### Crystals of four elements, minimum direct gaps

Computed with LDA (VASP): minimum direct gaps for 14 crystals of four elements. All structures had been relaxed with r2SCAN before these runs. The mean atomic mass needs no calculation, just the formula. Some of these crystals exist only on paper, and calculations of this kind can't show which of them can be made.

| crystal | structure | minimum direct gap (eV) | mean atomic mass (u) |
|---|---|---|---|
| ZnSnAsP | Cc | 0.23 | 72.5 |
| GaIn3Te2Se2 | C2 | 0.23 | 103.4 |
| GaInAg2O4 | C2/m | 0.84 | 58.0 |
| Zn5TeSe3S | Imm2 | 0.87 | 72.3 |
| Zn2AlAgTe4 | I-42m | 0.90 | 97.0 |
| TiAl2PbO6 | P4/mmm | 0.96 | 40.5 |
| InGaZnO4 | R3m | 1.18 | 44.8 |
| YScInN3 | Imm2 | 1.43 | 48.5 |
| KLiTa2O6 | R3m | 2.00 | 50.4 |
| Sr2HfPbO6 | I4/m | 2.42 | 65.7 |
| Sr2ZrTiO6 | I4/m | 2.60 | 41.0 |
| Si6Ge3Sn3N16 | P1 | 2.66 | 34.5 |
| LiWSbO6 | Imma | 3.00 | 45.4 |
| Li2TaNbO6 | R3 | 3.53 | 38.4 |

InGaZnO4 and LiWSbO6 have nearly the same mean atomic mass (44.8 u, 45.4 u) but clearly different minimum direct gap: 1.18 eV vs 3.00 eV. Crystals with a higher mean atomic mass mostly have a smaller minimum direct gap.

Compare Sr2HfPbO6 and TiAl2PbO6: the mean atomic mass of Sr2HfPbO6 is higher (65.7 u against 40.5 u), while its minimum direct gap is larger (2.42 eV against 0.96 eV). Another exception is Zn2AlAgTe4 against GaInAg2O4. The mean atomic mass of Zn2AlAgTe4 is higher, 97.0 u against 58.0 u, but its minimum direct gap of 0.90 eV is larger than the 0.84 eV of GaInAg2O4. For the 3 entries that contain lithium, the minimum direct gap averages 2.84 eV. The remaining ones average 1.30 eV.